The table lists 7 crystals of space group Pmm2 with their transverse speed of sound, Young's modulus, bulk modulus and mean nearest-neighbour distance. All values were calculated with EAM in LAMMPS 22 Jul 2025.

```
crystal      transverse speed of sound (km/s)  Young's modulus (GPa)  bulk modulus (GPa)  mean nearest-neighbour distance (Å)
Fe3CoNi4Pt4                             1.894                 141.14              192.48                                 2.54
CoNi2Pd                                 2.348                 143.23              154.25                                 2.54
Co3Ni2Pt3                               1.957                 157.14              209.46                                 2.54
Fe2Ni3Pd2Pt                             2.133                 142.61              164.66                                 2.55
Fe2Ni2PdPt3                             1.927                 152.62              204.11                                 2.57
Fe3CoNi4Pd4                             2.264                 135.10              156.29                                 2.58
NiPd2Pt                                 2.041                 161.08              220.54                                 2.64
```

- Of all entries, NiPd2Pt has the highest Young's modulus (161.08 GPa). At the other end stands Fe3CoNi4Pd4, with 135.10 GPa.
- A trend is visible. Crystals with a higher Young's modulus mostly show a higher bulk modulus.
- CoNi2Pd is an exception. Its Young's modulus is higher than that of Fe3CoNi4Pt4 (143.23 GPa against 141.14 GPa). Yet its bulk modulus, 154.25 GPa, is lower than that of Fe3CoNi4Pt4, 192.48 GPa.
- Of the crystals listed, 4 contain iron. Their mean Young's modulus is 142.87 GPa. The mean for the remainder is 153.82 GPa.